## Computed values of band gap and effective electron mass for crystals that contain sulfur

Listed in the table are the band gap and effective electron mass of 11 crystals that contain sulfur, computed with rev-vdW-DF2 using the CP2K code. Before these calculations, the structures had been relaxed with another method, PBEsol. The mean atomic mass, by contrast, is not a result of the calculations. It can be found from the formula.

```json
[
  {"crystal": "Li2CdSnS4 (Pmn2_1)", "mean atomic mass (u)": 46.7, "band gap (eV)": 2.0, "electron mass (mₑ)": 0.26},
  {"crystal": "CdZnS2 (P6_3mc)", "mean atomic mass (u)": 60.5, "band gap (eV)": 1.3, "electron mass (mₑ)": 0.14},
  {"crystal": "LuAlGa2S6 (R3)", "mean atomic mass (u)": 53.4, "band gap (eV)": 1.3, "electron mass (mₑ)": 0.22},
  {"crystal": "Mg3TeSeS (P3m1)", "mean atomic mass (u)": 51.9, "band gap (eV)": 1.2, "electron mass (mₑ)": 0.21},
  {"crystal": "Cu8SeSO2 (F-43m)", "mean atomic mass (u)": 54.3, "band gap (eV)": 1.2, "electron mass (mₑ)": 0.55},
  {"crystal": "Cd3Pb2SeS4 (Imm2)", "mean atomic mass (u)": 95.9, "band gap (eV)": 0.9, "electron mass (mₑ)": 1.14},
  {"crystal": "ZrS2 (Pca2_1)", "mean atomic mass (u)": 51.8, "band gap (eV)": 0.9, "electron mass (mₑ)": 0.83},
  {"crystal": "Zn3CdHgS5 (R3m)", "mean atomic mass (u)": 66.9, "band gap (eV)": 0.7, "electron mass (mₑ)": 0.11},
  {"crystal": "Mg2Sn2SeS3 (Pm)", "mean atomic mass (u)": 57.6, "band gap (eV)": 0.5, "electron mass (mₑ)": 0.30},
  {"crystal": "Mg2Cd3SeS4 (Imm2)", "mean atomic mass (u)": 59.3, "band gap (eV)": 0.4, "electron mass (mₑ)": 0.29},
  {"crystal": "HfSnS4 (Imma)", "mean atomic mass (u)": 70.9, "band gap (eV)": 0.3, "electron mass (mₑ)": 0.25}
]
```

In this table the band gap and the effective electron mass show no clear relation to each other. The effective electron mass is largest for Cd3Pb2SeS4 (1.14 mₑ) and smallest for Zn3CdHgS5 (0.11 mₑ).